**Results for point defects in crystals that contain silicon: change in volume per atom and distance to the site's neighbours**

Calculations with MACE-MPA-0+D3(BJ) in MACE were made for 6 point defects in crystals that contain silicon, and the change in volume per atom and distance to the site's neighbours obtained from them are listed below.

\begin{tabular}{lrrrr}
\hline
crystal & crystal structure & defect & change in volume (\%) & mean distance to neighbours (Å) \\
\hline
SiGe & wurtzite & 5.56\% In & 1.5 & 2.584 \\
HfSiC2 & R3m & La-doped, cell of 28 atoms & 3.7 & 2.385 \\
SiGeO4 & Cmmm & Ag-doped, −1.5\% biaxial strain in the (001) plane, cell of 48 atoms & 1.8 & 2.008 \\
SnSiO4 & Cmmm & 6.25\% N & 0.3 & 2.006 \\
SiC & P6\_3mc & 6.25\% N & -0.5 & 1.936 \\
Si2Ge3SnN8 & Pm & V-doped, cell of 42 atoms & 1.3 & 1.873 \\
\hline
\end{tabular}

Crystals with a larger distance to the site's neighbours tended to have a larger change in volume per atom as well. One exception was SiGe with 5.56% In: its distance to the site's neighbours was larger than that of La-doped HfSiC2 (2.584 Å against 2.385 Å), yet its change in volume per atom, 1.5 %, was smaller than the 3.7 % of La-doped HfSiC2.